Computed elastic constant C12, minimum optical phonon frequency, density and elastic constant C11 for crystals that contain titanium

Using UPET with PET-OMAD-S, we computed the elastic constant C12, minimum optical phonon frequency, density and elastic constant C11 of 9 crystals that contain titanium, and the table reports the results.

```
crystal,C12 (GPa),min. optical phonon at Γ (cm⁻¹),density (g/cm³),C11 (GPa)
CaTiO3 (cubic perovskite),96.8,-131.00,3.99,355.0
ZrTiIr4 (F-43m),205.3,-104.20,15.66,378.1
TiTa4Ru5 (P4/mmm),154.8,45.73,13.96,362.5
Ti3Al2W3C4 (P3m1),116.6,54.69,9.18,360.9
CsTi2PC (P4mm),64.0,57.92,3.79,96.9
TiAl4 (I4/mmm),47.4,75.84,3.22,154.7
Ti3Hg (Pm-3n),66.8,93.58,8.53,238.0
Hf2TiC2N (P3m1),121.1,117.00,10.91,463.6
TiAl (I4_1/amd),130.2,174.98,3.88,140.4
```

The density ranges from 3.22 g/cm³ for TiAl4 to 15.66 g/cm³ for ZrTiIr4. Crystals with a higher elastic constant C11 tend to have a higher density as well, although the trend is not strict. An example that departs from the trend is CaTiO3. Its elastic constant C11 of 355.0 GPa lies above the 238.0 GPa of Ti3Hg, yet its density is lower: 3.99 g/cm³ against 8.53 g/cm³. In the phonon table, a negative frequency denotes an imaginary mode, which indicates that the structure is not stable in this form.